Results for crystals that contain titanium: minimum direct gap and mean nearest-neighbour distance

All values in the table come from PBE calculations in CP2K, and they cover the minimum direct gap and mean nearest-neighbour distance of 19 crystals that contain titanium.

```
crystal,structure,minimum direct gap (eV),mean nearest-neighbour distance (Å)
TiSiO4,Pmma,3.26,1.688
TiO2,P3_221,3.36,1.819
TiSi2SnO8,Pm,1.53,1.858
TiO2,C2/m,2.89,1.864
HfTiO4,P-4m2,2.39,1.978
CaTiMoO6,P312,2.71,1.991
ZrHf2TiO8,P-42m,3.37,1.997
BaCaTi2O6,Amm2,2.64,2.027
CaLaTiAlO6,F-43m,2.75,2.067
La2MgTiO6,P2_1/c,3.30,2.079
Hf2Ti3O10,R-3m,1.60,2.080
Sr2ZrTiO6,Amm2,3.25,2.086
CaTi2ZnO6,P4/mmm,1.06,2.087
Hf2TiO6,Immm,1.71,2.130
HfTiS4,I4_1/amd,1.14,2.290
ScTi2TlS6,Pmm2,0.69,2.426
Zr2HfTiS8,I-42m,0.70,2.454
ZrTiS4,P-4m2,0.35,2.494
BaTiS3,R3m,1.20,2.515
```

Of all the crystals here, BaTiS3 has the largest mean nearest-neighbour distance (2.515 Å) and TiSiO4 the smallest (1.688 Å). There is a tendency for a larger mean nearest-neighbour distance to come with a smaller minimum direct gap. Compare Sr2ZrTiO6 with TiSi2SnO8. The mean nearest-neighbour distance of Sr2ZrTiO6 is larger (2.086 Å against 1.858 Å), and still its minimum direct gap of 3.25 eV is larger than that of TiSi2SnO8, which is 1.53 eV. Take Sr2ZrTiO6 and CaTi2ZnO6. Their mean nearest-neighbour distance is almost equal (2.086 Å against 2.087 Å), while their minimum direct gap differs clearly (3.25 eV against 1.06 eV).